Calculated minimum direct gap and mean nearest-neighbour distance for crystals of three elements

The table lists the minimum direct gap and mean nearest-neighbour distance of 11 crystals of three elements, calculated with optB88-vdW in SIESTA. The mean atomic mass followed from the formula and was not part of the calculated results.

| crystal | structure | mean atomic mass (u) | minimum direct gap (eV) | mean nearest-neighbour distance (Å) |
|---|---|---|---|---|
| MgGeO3 | R-3 | 29 | 3.416 | 1.9322 |
| AlClO | Pmmn | 26 | 5.697 | 2.0310 |
| SnSeS | P2/m | 77 | 0.528 | 2.6982 |
| WMoTe4 | Cc | 132 | 0.901 | 2.7675 |
| ScAgF4 | R-3m | 38 | 2.618 | 2.1656 |
| Mg3ZnO4 | P4/mmm | 25 | 3.425 | 2.1240 |
| Zr2TiO6 | C222 | 36 | 4.208 | 1.8841 |
| CaClF | P4/nmm | 32 | 5.850 | 2.5571 |
| WMoS4 | R3m | 68 | 1.465 | 2.4331 |
| HfPbO3 | P4mm | 87 | 2.625 | 2.1709 |
| CuAg3Cl4 | P-43m | 66 | 0.717 | 2.4538 |

As a tendency, the minimum direct gap was smaller for crystals with a higher mean atomic mass. CaClF and Mg3ZnO4 did not follow this tendency. CaClF had the higher mean atomic mass of the two (32 u against 25 u), but its minimum direct gap of 5.850 eV was larger than the 3.425 eV of Mg3ZnO4.